Crystals of three elements compared by band gaps

Calculated values of band gaps for 12 crystals of three elements are collected in the table. The calculations used PBE0 in the unnamed code. The crystal structures were relaxed beforehand with another method, PBEsol. The mean atomic mass is not a result of the calculations but follows directly from the formula.

| crystal | structure | band gap (eV) | mean atomic mass (u) |
|---|---|---|---|
| Mn2P2O7 | C2/m | 5.271 | 25.80 |
| Ca2SnO4 | P2_1/c | 4.928 | 37.55 |
| ZrTiO4 | P-4m2 | 4.697 | 33.85 |
| GaInO3 | R3c | 4.103 | 46.51 |
| Hf2TiO6 | Immm | 4.029 | 55.65 |
| TiGeO4 | Cmmm | 3.682 | 30.75 |
| Hf2GeO6 | Immm | 3.005 | 58.40 |
| Nb4Cu2O11 | C2/m | 2.391 | 39.69 |
| In7AsP6 | Cm | 1.887 | 76.04 |
| GaIn3N4 | R3m | 1.437 | 58.78 |
| Ga3In2As5 | I-4m2 | 1.428 | 81.34 |
| Al2TeC | R3m | 1.132 | 48.39 |

The band gap is largest for Mn2P2O7 (5.271 eV) and smallest for Al2TeC (1.132 eV). The band gap and the mean atomic mass tend to move in opposite directions: a crystal whose band gap is larger usually has a lower mean atomic mass.

Compare Hf2TiO6 with Nb4Cu2O11: Hf2TiO6 has the larger band gap, 4.029 eV against 2.391 eV, and still its mean atomic mass (55.65 u) is higher than that of Nb4Cu2O11 (39.69 u). For the 8 crystals that contain oxygen, the mean band gap comes to 4.013 eV. The other crystals give a mean of 1.471 eV.